Table of band gap and mean nearest-neighbour distance for films that contain sulfur

We ran PBEsol calculations in the unnamed code for 11 films that contain sulfur, and the table gives their band gap and mean nearest-neighbour distance.

| crystal | crystal structure | film | band gap (eV) | mean nearest-neighbour distance (Å) |
|---|---|---|---|---|
| Cu2SiS3(110) | Cmc2_1 | 5.4 Å | 0.73 | 2.14 |
| Ti2CS(11-20) | P6_3/mmc | 7.9 Å | 0.00 | 2.15 |
| Sr2ZnCu2S2O2(100) | I4/mmm | 4.0 Å | 0.20 | 2.19 |
| Cu2GeSe2S(100) | Imm2 | 11.7 Å | 0.00 | 2.28 |
| Zn3Hg2S5(11-20) | R3m | 3.9 Å | 2.01 | 2.30 |
| BaTiS4(001) | C2/c | 5.6 Å | 1.44 | 2.30 |
| Ti3SeS2(010) | Cm | 8.2 Å | 0.00 | 2.42 |
| MgNb2S4(100) | Pnnm | 8.6 Å | 0.00 | 2.44 |
| Na2In3AgS6(010) | C2/m | 11.3 Å | 1.86 | 2.52 |
| Hg2SeS(11-20) | P3m1 | 6.4 Å | 1.04 | 2.52 |
| Cd2SeS(100) | P4/nmm | 8.0 Å | 0.69 | 2.56 |

Cd2SeS(100) tops the table in mean nearest-neighbour distance with 2.56 Å, while Cu2SiS3(110) comes last with 2.14 Å. Sorting the crystals by mean nearest-neighbour distance leaves the band gaps without a clear trend.